For 7 crystals of space group R3m, the table gives the band gaps. These are calculated values, obtained with G0W0@PBE in VASP. The atomic positions and cell shapes come from an earlier relaxation with r2SCAN+D3(BJ). The mean atomic mass is fixed by the composition, so it is given here without any calculation.

```
crystal  mean atomic mass (u)  band gap (eV)
MgZnBrN                  45.9           2.24
GaSe                     74.3           1.96
BiSbS3                   85.4           0.88
Ga2TeSe                  86.5           1.12
InSbSe3                  94.7           0.74
W2Se3S                  106.1           1.42
BiSbTe3                 142.7           0.53
```

In most of the table, the mean atomic mass falls as the band gap rises, so that a larger band gap tends to come with a lower mean atomic mass. One exception: W2Se3S has a larger band gap than BiSbS3 (1.42 eV against 0.88 eV), while its mean atomic mass is higher (106.1 u against 85.4 u). Splitting the table in two, we find a mean band gap of 0.72 eV for the 3 crystals that contain antimony and of 1.69 eV for the rest. Of all the crystals in the table, MgZnBrN has the largest band gap, 2.24 eV, and BiSbTe3 the smallest, 0.53 eV.